Results of a calculation of mean nearest-neighbour distance and surface energy for films with (0001) faces

We calculated the mean nearest-neighbour distance and surface energy of 10 films with (0001) faces with PET-OMAD-S as implemented in UPET 0.3.1, and the table that follows reports the values obtained.

```
crystal	crystal structure	film	mean nearest-neighbour distance (Å)	surface energy (J/m²)
La2O3(0001)	P-3m1	6.0 Å	2.4536	0.5
Mg(0001)	R-3m	13.1 Å	3.1686	0.6
Pt2Sn3(0001)	P6_3/mmc	13.0 Å	2.7049	0.8
GaAs(0001)	R-3m	20.0 Å	2.4588	0.9
Ag(0001)	R-3m	14.2 Å	2.8557	1.0
ZnPd3(0001)	P6_3/mmc	9.0 Å	2.6714	1.4
Pd(0001)	hcp	6.8 Å	2.7190	1.5
GaRu3(0001)	P6_3/mmc	8.6 Å	2.6054	2.0
NbSi2(0001)	P6_422	13.1 Å	2.5511	2.1
Rh3Mo(0001)	P6_3/mmc	8.7 Å	2.5566	2.4
```

No evident connection between the surface energy and the mean nearest-neighbour distance can be read from the table.